## Crystals of space group P-6m2 that contain bromine: band gap and Young's modulus

This data set lists the band gap and Young's modulus of 8 crystals of space group P-6m2 that contain bromine, all calculated with PBEsol in VASP.

```
crystal     band gap (eV)  Young's modulus (GPa)
Cs3BrCl2             4.46                     15
K3IBr2               3.46                     17
Ca2BrCl3             4.03                     20
RbTiPBr2             0.00                     24
Ca2PBr               1.31                     31
CsSn2AsBr2           0.00                     33
RbSr2AsBr2           0.50                     35
Sn2SbBr              0.00                     41
```

Looking at the band gap and the Young's modulus side by side, one tends to fall as the other rises. RbSr2AsBr2 and RbTiPBr2 go against this tendency. The band gap of RbSr2AsBr2 (0.50 eV) is larger than that of RbTiPBr2 (0.00 eV), yet its Young's modulus (35 GPa) is higher than the Young's modulus of RbTiPBr2 (24 GPa). These results do not tell whether every crystal listed can actually be made. Some are known only from calculations.